Calculations with r2SCAN, performed in VASP, yield the band gap, work function and mean nearest-neighbour distance of the 11 films with (110) faces listed below.

```
crystal        crystal structure    film  band gap (eV)  work function (eV)  mean nearest-neighbour distance (Å)
CuPt2W(110)               P4/mmm   3.9 Å          0.000                5.06                               2.6031
SbO2(110)                   C2/c   7.9 Å          0.000                6.55                               1.9554
CrB(110)                I4_1/amd   4.1 Å          0.000                5.06                               1.8925
NiSi(110)                 P4/mmm   9.2 Å          0.000                4.82                               2.4063
TiTaC2(110)               P4/mmm   6.6 Å          0.000                3.65                               2.1468
ZrHf2CN2(110)               I4mm   6.8 Å          0.000                2.51                               2.2189
Ta(110)                      bcc  11.6 Å          0.000                4.84                               2.7926
TiRu(110)              CsCl type   8.6 Å          0.000                4.62                               2.5932
SnAs(110)              rock salt   8.1 Å          0.000                4.95                               2.7191
LiRh2As(110)             Heusler   4.1 Å          0.000                4.15                               2.5252
AuSn4(110)                  Ccce  11.5 Å          0.000                4.24                               2.8091
```

With respect to the mean nearest-neighbour distance, the extremes are AuSn4(110) at 2.8091 Å and CrB(110) at 1.8925 Å. No systematic dependence of the work function on the mean nearest-neighbour distance can be discerned among the crystals listed.